**Crystals of space group P6_3/mmc that contain sulfur: volume per atom, electronic permittivity and maximum zone-centre phonon frequency without LO shift**

For 11 crystals of space group P6_3/mmc that contain sulfur, the table gives the volume per atom, electronic permittivity and maximum zone-centre phonon frequency without LO shift. The calculations used PBEsol as implemented in VASP.

```
crystal,volume per atom (Å³),electronic relative permittivity,"max. phonon at Γ, no LO shift (cm⁻¹)"
Zr2SN2,14.24,9.75,629.8
ScTlS2,22.20,9.40,360.1
Hf2SN2,13.84,8.88,633.9
AlAuS2,19.05,8.07,501.7
AlAgS2,19.26,7.28,489.9
AlCuS2,18.24,7.09,498.2
Cs2S,36.38,4.53,153.8
Na2S,19.93,4.20,276.6
CsLiS,26.77,4.04,359.6
Rb2S,31.72,3.93,172.5
K2S,27.82,3.73,209.0
```

At 36.38 Å³, the volume per atom of Cs2S is the largest in the set. The volume per atom of Hf2SN2 is the smallest, at 13.84 Å³. The maximum zone-centre phonon frequency without LO shift tends to fall as the volume per atom rises. ScTlS2 and Na2S go against this tendency. The volume per atom of ScTlS2 is larger (22.20 Å³ against 19.93 Å³), yet its maximum zone-centre phonon frequency without LO shift is higher (360.1 cm⁻¹ against 276.6 cm⁻¹). The series Na2S 19.93 Å³, K2S 27.82 Å³, Rb2S 31.72 Å³, Cs2S 36.38 Å³ shows a volume per atom that rises with each step down the group.